# Computed mean nearest-neighbour distance and elastic constant C12 for a set of crystals that contain cobalt

Using UPET at the PET-OMat-S level, we have calculated the mean nearest-neighbour distance and elastic constant C12 of 11 crystals that contain cobalt. The results are collected in the table below.

<table>
<tr><th>crystal</th><th>structure</th><th>mean nearest-neighbour distance (Å)</th><th>C12 (GPa)</th></tr>
<tr><td>FeCoO3</td><td>R-3</td><td>1.93</td><td>136.5</td></tr>
<tr><td>La2AlCoO6</td><td>P4/mmm</td><td>2.06</td><td>101.3</td></tr>
<tr><td>CoNi2W2Si4</td><td>P3m1</td><td>2.36</td><td>139.7</td></tr>
<tr><td>CaMnCoP2</td><td>I-4m2</td><td>2.38</td><td>58.7</td></tr>
<tr><td>Nb3Co2NiSi3</td><td>P3m1</td><td>2.39</td><td>104.3</td></tr>
<tr><td>AlCo4Ni2Pt</td><td>R-3m</td><td>2.42</td><td>156.6</td></tr>
<tr><td>MnCo3</td><td>P4/mmm</td><td>2.45</td><td>128.6</td></tr>
<tr><td>FeCo3Pt2</td><td>P3m1</td><td>2.53</td><td>150.8</td></tr>
<tr><td>FeCo6Pt</td><td>Fm-3m</td><td>2.55</td><td>148.3</td></tr>
<tr><td>Al4CoPtRu2</td><td>P4/mmm</td><td>2.56</td><td>144.1</td></tr>
<tr><td>CoNiTe2</td><td>R-3m</td><td>2.63</td><td>60.5</td></tr>
</table>

The elastic constant C12 and the mean nearest-neighbour distance do not appear to be related in any systematic way here. AlCo4Ni2Pt shows the highest elastic constant C12 of the set (156.6 GPa). At the other end lies CaMnCoP2, with 58.7 GPa.